Band gap and mean nearest-neighbour distance across single layers that contain sulfur

What this table holds is the band gap and mean nearest-neighbour distance of 10 single layers that contain sulfur. None of it is measured: every value comes from r2SCAN calculations run in VASP.

```
crystal     band gap (eV)  mean nearest-neighbour distance (Å)
TaWS4               0.000                                 2.43
PtTeS               1.066                                 2.53
TaMoSe3S            0.000                                 2.49
TaMo3S8             0.000                                 2.41
TaWSeS3             0.000                                 2.45
Sn4Se3S5            1.368                                 2.61
Hf3TiS8             1.122                                 2.49
Pb8Te3SeS4          1.517                                 2.78
Ge2SeS3             0.528                                 2.43
ReWMoS6             0.000                                 2.39
```

Averaged over the 4 crystals that contain tantalum, the band gap is 0.000 eV. For the remaining ones it is 0.933 eV. There is a tendency here: where the band gap is larger, the mean nearest-neighbour distance is usually larger too. An exception is Ge2SeS3: its band gap is larger than that of TaMoSe3S (0.528 eV against 0.000 eV), yet its mean nearest-neighbour distance is smaller (2.43 Å against 2.49 Å).